### Density of states near the Fermi level, degree of spin polarisation near the Fermi level and maximum atomic spin moment of crystals that contain zirconium

Calculations with PBEsol in VASP give the density of states near the Fermi level, degree of spin polarisation near the Fermi level and maximum atomic spin moment of the 11 crystals that contain zirconium shown in the table. These calculations start from structures relaxed with PBE. Note on the columns: the mean atomic mass is obtained from the formula, not from the calculations.

```
crystal,structure,DOS within 0.2 eV of the Fermi level (states/eV per atom),degree of spin polarisation (%),mean atomic mass (u),max. spin moment of an atom (μB)
Sr2ZrRuO6,I4/m,0.272,95.21,46.35,1.39
SrZrFe2O6,P4/mmm,0.529,63.99,38.65,2.40
Sr2ZrRuO6,P4/mmm,0.268,47.02,46.35,1.38
Zr2CrB2,P4/mbm,0.727,43.60,51.21,0.89
ZrCo6Mo,Pmm2,1.185,35.35,67.60,0.74
ZrV3N4,Cmmm,0.709,28.34,37.51,0.69
ZrTiCrN3,Imm2,0.363,17.00,38.85,2.39
Zr2VRu3Si3,Amm2,0.663,14.89,68.98,0.83
ZrVN2,Pmm2,0.749,6.52,42.55,0.13
Zr3VN,Cmcm,0.893,6.03,67.72,1.66
ScZr2V,Pmm2,1.205,5.81,69.59,1.21
```

The density of states near the Fermi level and the degree of spin polarisation near the Fermi level tend to run in opposite directions: where the density of states near the Fermi level is higher, the degree of spin polarisation near the Fermi level is usually lower. Compare Zr2CrB2 and ZrTiCrN3: the density of states near the Fermi level is 0.727 states/eV per atom for Zr2CrB2 and 0.363 states/eV per atom for ZrTiCrN3, so Zr2CrB2 has the higher density of states near the Fermi level. Its degree of spin polarisation near the Fermi level, however, is higher: 43.60 % against 17.00 %. Another counterexample follows from the values for ZrCo6Mo and Zr2VRu3Si3. The density of states near the Fermi level is 1.185 states/eV per atom for ZrCo6Mo and 0.663 states/eV per atom for Zr2VRu3Si3, and the degree of spin polarisation near the Fermi level is 35.35 % for ZrCo6Mo and 14.89 % for Zr2VRu3Si3, so ZrCo6Mo has the higher density of states near the Fermi level but its degree of spin polarisation near the Fermi level is higher. Sr2ZrRuO6 (I4/m) and Sr2ZrRuO6 (P4/mmm) have nearly the same density of states near the Fermi level, 0.272 states/eV per atom and 0.268 states/eV per atom, but clearly different degrees of spin polarisation near the Fermi level: 95.21 % and 47.02 %. Reading down the density of states near the Fermi level column, the highest value is that of ScZr2V, 1.205 states/eV per atom, and the lowest value is that of Sr2ZrRuO6 (P4/mmm), 0.268 states/eV per atom. These results say nothing about whether each crystal can be made, and some of the crystals are known only from calculations.